# Lattice parameter a and bulk modulus of crystals with the cubic Laves structure

The table holds calculated lattice parameter a and bulk modulus. It covers 18 crystals with the cubic Laves structure. The calculations used r2SCAN in VASP.

| crystal | a (Å) | bulk modulus (GPa) |
|---|---|---|
| HfW2 | 7.5869 | 235.1 |
| ZrW2 | 7.6357 | 224.2 |
| ThIr2 | 7.6849 | 218.0 |
| ZrMo2 | 7.5999 | 197.2 |
| ZrCr2 | 7.0927 | 192.2 |
| YPt2 | 7.6505 | 178.7 |
| MgW2 | 7.5651 | 173.5 |
| Au2Bi | 8.0282 | 110.9 |
| CaPd2 | 7.6801 | 104.7 |
| SrPd2 | 7.8683 | 91.3 |
| LaAl2 | 8.1249 | 70.0 |
| MgCd2 | 8.0874 | 56.7 |
| KAs2 | 8.3057 | 47.2 |
| CsP2 | 8.3720 | 45.6 |
| KSb2 | 9.1883 | 35.6 |
| RbBi2 | 9.6452 | 33.5 |
| CsSb2 | 9.4734 | 32.2 |
| KBi2 | 9.5424 | 32.0 |

There is a negative tendency. Where the bulk modulus is higher, the lattice parameter a is mostly smaller. An exception: ThIr2 has a higher bulk modulus than MgW2 (218.0 GPa against 173.5 GPa). Its lattice parameter a is larger all the same (7.6849 Å against 7.5651 Å). The tendency also fails for ZrW2 compared with ZrCr2. ZrW2 has the higher bulk modulus (224.2 GPa against 192.2 GPa). Its lattice parameter a is nevertheless larger (7.6357 Å against 7.0927 Å).